Using CP2K 2026.2 with PBE, I obtained effective electron mass, effective hole mass and band gap for 7 crystals of space group C2/c. These are listed in the table. The crystal structures were relaxed beforehand with PBEsol.

\begin{tabular}{lrrr}
\hline
crystal & electron mass (mₑ) & hole mass (mₑ) & band gap (eV) \\
\hline
MgTeH2O5 & 0.5 & 2.705 & 2.654 \\
Ca2TeO5 & 0.5 & 2.703 & 2.495 \\
KSbO2 & 0.7 & 1.893 & 1.866 \\
Pb2TeO5 & 0.5 & 1.391 & 1.930 \\
Sn2TeO5 & 0.4 & 0.962 & 1.123 \\
Cd2As3I & 0.2 & 0.527 & 0.821 \\
Pb2TeS5 & 0.3 & 0.431 & 0.488 \\
\hline
\end{tabular}

On the whole, a larger effective hole mass goes with a larger band gap in this table. An exception is KSbO2: its effective hole mass (1.893 mₑ) is larger than that of Pb2TeO5 (1.391 mₑ), yet its band gap (1.866 eV) is smaller than that of Pb2TeO5 (1.930 eV). I find the largest band gap for MgTeH2O5 (2.654 eV) and the smallest for Pb2TeS5 (0.488 eV).